**Comparison of point defects in crystals that contain germanium by calculated distance to the site's neighbours and change in volume per atom**

Listed below are the distance to the site's neighbours and change in volume per atom of 13 point defects in crystals that contain germanium, as calculated with PET-MAD-S 1.6 in UPET.

| crystal | crystal structure | defect | mean distance to neighbours (Å) | change in volume (%) |
|---|---|---|---|---|
| Ge2BiSb3Te8 | P1 | Pb-doped, cell of 28 atoms | 3.215 | 1.5 |
| Zr5TaGe4 | P4/m | In-doped, cell of 30 atoms | 2.872 | 1.6 |
| Zr4Co7Ge6 | Im-3m | 12.5% Hf | 2.783 | -0.2 |
| Ti2Si3Ge | C222 | 16.7% Ga | 2.709 | 2.1 |
| Ge7Sn | Cm | As-doped, cell of 32 atoms | 2.548 | 0.7 |
| Ge3Sn | P-4m2 | 8.33% Al | 2.476 | -0.3 |
| Si8Ge3C5 | P-4 | Sb-doped, cell of 32 atoms | 2.444 | 1.7 |
| Si7Ge | Pmm2 | As-doped, cell of 32 atoms | 2.430 | -0.2 |
| BaGaGeH | Cm | 11.1% La, +4.5% biaxial strain in the (11-20) plane | 2.420 | -0.6 |
| ZnGeAsP | R3m | Al-doped, cell of 28 atoms | 2.403 | 0.7 |
| Si6GeC | R3 | Ga-doped, cell of 32 atoms | 2.300 | -0.1 |
| Ge | diamond | 12.5% B | 2.141 | -11.9 |
| Si8GeC7 | Pm | 14.3% B | 2.006 | 2.6 |

Within this set, the distance to the site's neighbours cannot be inferred from the change in volume per atom, as no clear trend connects the two. The 3 crystals that contain carbon have a mean distance to the site's neighbours of 2.250 Å, compared with 2.600 Å for the remaining crystals.